## Calculated lattice parameter a, density of states near the Fermi level and lattice parameter b, crystals of space group Pnnm

The following table holds lattice parameter a, density of states near the Fermi level and lattice parameter b of 7 crystals of space group Pnnm, as computed with r2SCAN+SOC in the unnamed plane-wave code.

| crystal | a (Å) | DOS within 0.2 eV of the Fermi level (states/eV per atom) | b (Å) |
|---|---|---|---|
| Hf2CN | 5.50 | 0.27 | 5.5100 |
| Zr2CN | 5.56 | 0.31 | 5.5961 |
| Ti2CN | 5.13 | 0.39 | 5.1660 |
| PtSe2 | 5.53 | 0.46 | 5.9246 |
| W2C | 4.69 | 0.47 | 5.2707 |
| PdSe2 | 5.11 | 0.56 | 6.1849 |
| NiSe2 | 4.89 | 0.59 | 6.0091 |

The lattice parameter a and the density of states near the Fermi level tend to move in opposite directions: a larger lattice parameter a usually comes with a lower density of states near the Fermi level. Not every pair follows the pattern. For Zr2CN and Hf2CN, the lattice parameters a are 5.56 Å and 5.50 Å, so Zr2CN has the larger lattice parameter a, yet the densities of states near the Fermi level are 0.31 states/eV per atom and 0.27 states/eV per atom, and the density of states near the Fermi level of Zr2CN is the higher one. For the lattice parameter a, Zr2CN leads the table with 5.56 Å, and W2C comes last with 4.69 Å. The lattice parameter a hardly separates Hf2CN (5.50 Å) from PtSe2 (5.53 Å). The density of states near the Fermi level does, with 0.27 states/eV per atom against 0.46 states/eV per atom.